Crystals of space group P3m1: mean nearest-neighbour distance and degree of spin polarisation near the Fermi level

For 13 crystals of space group P3m1, the mean nearest-neighbour distance and degree of spin polarisation near the Fermi level were calculated in VASP with rev-vdW-DF2. The results are tabulated here. The column of mean atomic mass comes from the chemical formula alone.

| crystal | mean atomic mass (u) | mean nearest-neighbour distance (Å) | degree of spin polarisation (%) |
|---|---|---|---|
| TiVSe3S | 61.3 | 2.4770 | 19 |
| V2Te3Se | 93.9 | 2.6340 | 27 |
| TiSi3SnC3 | 35.9 | 2.0299 | 30 |
| VWTe3Se | 116.1 | 2.6517 | 43 |
| Ti2CrSe4S2 | 58.6 | 2.4667 | 45 |
| CrMoSnSe6 | 82.3 | 2.5910 | 45 |
| VMoTeSe3 | 85.2 | 2.5531 | 45 |
| TiVSnSe6 | 76.8 | 2.6010 | 46 |
| ZrVSnSe6 | 81.6 | 2.6503 | 63 |
| VPt2Te3Se3 | 117.9 | 2.6084 | 63 |
| CrSbCl | 69.7 | 2.5707 | 64 |
| HfVSnSe6 | 91.3 | 2.6422 | 66 |
| VPtSe3S | 85.8 | 2.4809 | 76 |

VPtSe3S has the highest degree of spin polarisation near the Fermi level in the table (76 %), and TiVSe3S has the lowest degree of spin polarisation near the Fermi level (19 %). Sorting by the degree of spin polarisation near the Fermi level gives no recognizable order in the mean atomic mass. Of the listed crystals, 4 contain titanium. Their mean degree of spin polarisation near the Fermi level is 35 %, against 55 % for the remainder.